Let's look at 18 films that contain cobalt. We use VASP with PBEsol to calculate their surface energy, work function and mean nearest-neighbour distance, and the table sums them up.

```
crystal          crystal structure    film  surface energy (J/m²)  work function (eV)  mean nearest-neighbour distance (Å)
CoB(001)                      Pnma   7.8 Å                    3.6                 5.2                               1.9055
CoNiB2(010)                   Amm2   8.6 Å                    3.1                 5.0                               1.9142
CoNiB(010)                    Ima2   9.8 Å                    3.2                 4.4                               2.0149
CoSi(001)                    P2_13   8.8 Å                    2.3                 4.6                               2.2887
FeCoNi(11-20)                 P3m1   3.7 Å                    2.7                 4.5                               2.3281
TiCo2MoSi2(010)             Pmc2_1  13.8 Å                    3.1                 4.0                               2.3438
CoNi2Cu(110)                  Pmm2   4.0 Å                    2.1                 5.1                               2.3647
MnFeCo(100)                   I4mm   5.6 Å                    2.8                 4.1                               2.3700
AlFe3Co2(110)               P4/mmm   7.9 Å                    2.4                 4.8                               2.3775
MnCo2Ge(110)               Heusler   4.0 Å                    2.2                 4.6                               2.3866
Co4Ni(001)                    C2/m  10.5 Å                    3.1                 4.6                               2.4002
ZrCo2Sn(110)               Heusler   4.4 Å                    1.7                 3.8                               2.4423
CoW(11-20)                 WC type   8.1 Å                    3.0                 4.3                               2.4653
Al2CoRu(110)               Heusler   6.2 Å                    2.5                 4.8                               2.4865
Al4Co(001)                    I4/m   3.8 Å                    1.2                 4.0                               2.5014
CoCuSn(11-20)             P6_3/mmc   8.5 Å                    1.1                 4.6                               2.5350
FeCoPt2(110)                  Pmmm   8.7 Å                    2.0                 5.3                               2.5637
Al5Co(001)                    P2/m  19.4 Å                    1.1                 4.1                               2.5795
```

Surface energy and mean nearest-neighbour distance tend to pull in opposite directions here: a higher surface energy usually comes with a smaller mean nearest-neighbour distance. Not every pair follows it. Co4Ni(001) has a surface energy of 3.1 J/m² and CoSi(001) one of 2.3 J/m², but the mean nearest-neighbour distance of Co4Ni(001) is 2.4002 Å, which is larger than the 2.2887 Å of CoSi(001).